This table holds calculated formation energy and volume per atom for 9 crystals that contain sulfur. The method was PBE, and the program was Quantum ESPRESSO 7.5. The mean atomic mass column follows directly from each formula.

| crystal | structure | formation energy (eV/atom) | volume per atom (Å³) | mean atomic mass (u) |
|---|---|---|---|---|
| Li2SO4 | P2_1/c | −1.91 | 12.2 | 15.71 |
| Mg4SO3 | Pm-3m | −2.06 | 12.0 | 22.16 |
| YMnS3 | P6_3/mmc | −1.27 | 22.2 | 48.00 |
| GaCuS2 | I-42d | −0.58 | 19.1 | 49.35 |
| Sc2PbS4 | Pnma | −1.54 | 21.9 | 60.76 |
| Y4Sb2S3 | P-43m | −1.05 | 34.1 | 77.26 |
| ScTaPb2S6 | Pmna | −0.94 | 23.2 | 83.27 |
| Hf2S | P6_3/mmc | −1.03 | 19.5 | 129.68 |
| Pt3Pb2TeS | R3m | −0.27 | 23.6 | 165.61 |

The largest volume per atom is that of Y4Sb2S3, at 34.1 Å³, and the smallest is that of Mg4SO3, at 12.0 Å³. Where the volume per atom is larger, the mean atomic mass is mostly higher too. YMnS3 and Hf2S go against this tendency. The volume per atom of YMnS3 is 22.2 Å³ and that of Hf2S is 19.5 Å³, but the mean atomic mass of YMnS3, 48.00 u, is lower than that of Hf2S, 129.68 u. ScTaPb2S6 and Pt3Pb2TeS have nearly the same volume per atom, 23.2 Å³ and 23.6 Å³, but clearly different mean atomic masses, 83.27 u and 165.61 u. Volumes from PBE are usually slightly larger than measured ones, which makes the densities slightly too low.